For 10 films that contain oxygen, the table gives the electron affinity and band gap. These are calculated values, obtained with PBE in GPAW.

```
crystal         crystal structure                    film  electron affinity (eV)  band gap (eV)
SiO2(100)                  rutile                  16.9 Å                   3.913            4.6
HfSiO4(110)              I4_1/amd                   9.4 Å                   3.451            4.4
ZrHfO4(010)                     –  10 Å, O at the surface                   3.664            3.4
ZrHfTi2O8(100)              I-4m2                   3.4 Å                   3.726            3.3
ZnSiO3(100)                  C2/m                   5.9 Å                   4.064            3.0
TeO2(010)              P2_12_12_1                  10.2 Å                   2.884            2.9
ZnCdO2(11-20)                 R3m                   5.1 Å                   4.599            1.1
ZnO(10-10)               wurtzite                  14.2 Å                   4.985            0.8
VAlO4(100)                  I-4m2                   5.5 Å                   6.557            0.8
K2O(0001)                     P-3                  18.1 Å                   1.200            0.6
```

The electron affinity ranges from 1.200 eV for K2O(0001) up to 6.557 eV for VAlO4(100). For these crystals, the band gap does not rise or fall in any regular way with the electron affinity.